**Crystals of space group R3m compared by elastic constant C13 and mean nearest-neighbour distance**

Listed below are 9 crystals of space group R3m, each with its elastic constant C13 and mean nearest-neighbour distance, all calculated with PBEsol as implemented in the unnamed code.

```
crystal     C13 (GPa)  mean nearest-neighbour distance (Å)
Al4GaSb5           28                                 2.66
In7Sb2As4P         31                                 2.64
Ga4CdBi4S          24                                 2.64
In7As6P            33                                 2.62
Ga2In5As7          33                                 2.56
ZnCd3SeS3          44                                 2.42
ZrVWC2            163                                 2.12
NbRuCN            166                                 2.06
AlGa3InN5          88                                 1.94
```

At the extremes of the table are Al4GaSb5, whose mean nearest-neighbour distance of 2.66 Å is the largest mean nearest-neighbour distance listed, and AlGa3InN5, whose mean nearest-neighbour distance of 1.94 Å is the smallest mean nearest-neighbour distance. Crystals with a larger mean nearest-neighbour distance tend, on the whole, to have a lower elastic constant C13. One departure concerns Al4GaSb5 and Ga4CdBi4S. With a mean nearest-neighbour distance of 2.66 Å, Al4GaSb5 exceeds Ga4CdBi4S (2.64 Å), while its elastic constant C13, at 28 GPa, is higher than that of Ga4CdBi4S, at 24 GPa.